## Results for films that contain cobalt: work function and maximum atomic spin moment

This table summarises the work function and maximum atomic spin moment of 9 films that contain cobalt. Each value comes from a PBE calculation run in Quantum ESPRESSO 7.5.

```
crystal        crystal structure                     film  work function (eV)  max. spin moment of an atom (μB)
CoSbO4(100)                I-4m2                    7.8 Å                 5.5                               1.6
MgCoCu(0001)                   –  13 Å, Mg at the surface                 4.2                               1.6
VCo2Si(110)              Heusler                    6.0 Å                 4.6                               0.4
Fe3Co2B5(010)                  –   7 Å, Co at the surface                 5.2                               1.4
AlCo2Cu2(001)             I4/mmm                    7.3 Å                 4.4                               0.8
Co6Pd(100)                  C2/m                   12.6 Å                 4.6                               2.0
Co2Cu(110)                I4/mmm                    9.0 Å                 4.7                               1.9
Co4Pd(010)                  Immm                    7.1 Å                 4.6                               1.9
CoCuAg(0001)                   –  13 Å, Ag at the surface                 4.8                               1.8
```

In terms of work function, the extremes are CoSbO4(100) (5.5 eV) and MgCoCu(0001) (4.2 eV). In this table, the work function and the maximum atomic spin moment show no clear relationship. For the 4 entries that contain copper, the mean work function comes to 4.5 eV. For all other entries it is 4.9 eV.